For 11 crystals that contain vanadium, the formation energy and mean nearest-neighbour distance were calculated with LDA, using the unnamed plane-wave code. The results are collected in the table that follows. Mean atomic masses follow from the chemical formulas and are therefore not computed quantities.

| crystal | structure | formation energy (eV/atom) | mean nearest-neighbour distance (Å) | mean atomic mass (u) |
|---|---|---|---|---|
| HfVO4 | P-4m2 | -3.0671 | 1.96 | 48.90 |
| TiTa2VO8 | Cm | -3.0152 | 1.88 | 49.06 |
| TiTaNbVO8 | Cm | -2.9776 | 1.88 | 41.72 |
| VTl4SnF12 | P-3m1 | -2.4693 | 2.10 | 67.51 |
| V2Cd2O7 | C2/m | -2.1872 | 1.79 | 39.88 |
| RbVFeO6 | Imma | -1.8275 | 1.92 | 32.03 |
| NbV2B3 | I4/mmm | -0.4340 | 2.11 | 37.87 |
| HfVNi4 | Pmmn | -0.3401 | 2.44 | 77.37 |
| NbVNi4 | Pmmn | -0.2678 | 2.47 | 63.10 |
| VNi4Mo | Pmmn | -0.2126 | 2.47 | 63.61 |
| Ti2VCu3 | P3m1 | 0.1163 | 2.55 | 56.22 |

Read row by row, the table suggests that the mean nearest-neighbour distance mostly follows the formation energy upward. The tendency does not hold everywhere. For V2Cd2O7, the formation energy is -2.1872 eV/atom, above the -3.0671 eV/atom of HfVO4, but the mean nearest-neighbour distance of V2Cd2O7, 1.79 Å, is smaller than that of HfVO4, 1.96 Å. The largest mean nearest-neighbour distance in the table belongs to Ti2VCu3 (2.55 Å), the smallest to V2Cd2O7 (1.79 Å).